For 16 crystals of space group Imm2 we list here the densities of states near the Fermi level, which were obtained from calculations with LDA, carried out in GPAW 26.7.0. The geometries on which these values rest were obtained earlier by relaxation with PBEsol. Of the quantities in the table, only the mean atomic mass is not a calculated result, being given by the formula of each crystal.

\begin{tabular}{lrr}
\hline
crystal & mean atomic mass (u) & DOS within 0.2 eV of the Fermi level (states/eV per atom) \\
\hline
Hf3SiO4 & 78 & 0.37 \\
GaIn2As2N & 77 & 0.09 \\
WMoN2 & 77 & 0.52 \\
CrW2CN2 & 77 & 0.53 \\
Co3Pd & 71 & 0.90 \\
Ni3Pd & 71 & 1.95 \\
NbCrWN3 & 62 & 0.46 \\
TaNbCrN3 & 61 & 0.62 \\
BaSrCuO3 & 56 & 0.12 \\
Ti2WCN2 & 53 & 0.40 \\
V3Co2RuSi3 & 51 & 0.53 \\
Nb2CrCN2 & 46 & 0.47 \\
NaLiGe2 & 44 & 0.14 \\
Ti2NbCN2 & 38 & 0.37 \\
Ti2VCN2 & 31 & 0.46 \\
Ti3SiO4 & 29 & 0.37 \\
\hline
\end{tabular}

As far as this set of crystals is concerned, the mean atomic mass gives no clear indication of the density of states near the Fermi level. The highest density of states near the Fermi level in the table belongs to Ni3Pd and the lowest to GaIn2As2N, the two values being 1.95 states/eV per atom and 0.09 states/eV per atom.

These results do not establish that each crystal can be made, since calculations of this kind cannot show that. Some of the crystals exist only on paper.